Using GPAW 26.7.0 with PBEsol+D3, we calculated the minimum direct gaps of 6 crystals of space group R-3c. Here are the numbers. Before these calculations, all structures were relaxed with PBEsol. We list the mean atomic mass for reference. It is taken from the formula rather than computed.

| crystal | minimum direct gap (eV) | mean atomic mass (u) |
|---|---|---|
| MgCO3 | 5.609 | 17 |
| CaCO3 | 5.127 | 20 |
| SrCO3 | 4.849 | 30 |
| BaCO3 | 4.321 | 39 |
| CdCO3 | 3.672 | 34 |
| Ga2O3 | 2.937 | 37 |

Of all the crystals listed, MgCO3 has the largest minimum direct gap at 5.609 eV, while Ga2O3 has the smallest at 2.937 eV. As a rule of thumb for this table, the larger the minimum direct gap, the lower the mean atomic mass, although the trend is not strict. For BaCO3 against CdCO3 it works the other way: the larger minimum direct gap belongs to BaCO3 (4.321 eV against 3.672 eV), but the mean atomic mass of BaCO3 is higher (39 u against 34 u).